Here are 9 point defects in crystals that contain lanthanum, and for each one we've got the change in volume per atom and distance to the site's neighbours, computed with PET-OMAD-S using UPET.

| crystal | crystal structure | defect | change in volume (%) | mean distance to neighbours (Å) |
|---|---|---|---|---|
| LaAu | Cmcm | 12.5% Y, −0.5% biaxial strain in the (001) plane | −1.735 | 3.07 |
| LaHg | CsCl type | Sc-doped, cell of 32 atoms | −1.572 | 3.14 |
| La2Sb | I4/mmm | As-doped, cell of 30 atoms | −1.325 | 3.24 |
| LaAlO3 | R-3c | Sr-doped, cell of 40 atoms | −0.363 | 2.70 |
| KLaIrO4 | I4mm | 5% N | 0.142 | 2.00 |
| LaIrSi3 | I4mm | 3.7% Al | 0.456 | 2.62 |
| LaTiO3 | Pnma | 4.17% F | 0.604 | 2.17 |
| LaRu2P2 | I4/mmm | Sr-doped, cell of 25 atoms | 0.751 | 3.28 |
| LaPd2Sb2 | P4/nmm | 12.5% Pb | 0.828 | 2.78 |

Between change in volume per atom and distance to the site's neighbours there's no clear relation in this table. Take the 3 crystals that contain oxygen: mean distance to the site's neighbours 2.29 Å. The others: mean distance to the site's neighbours 3.02 Å. Sr-doped LaRu2P2 has the largest distance to the site's neighbours here, 3.28 Å. At the other end is KLaIrO4 with 5% N, with 2.00 Å.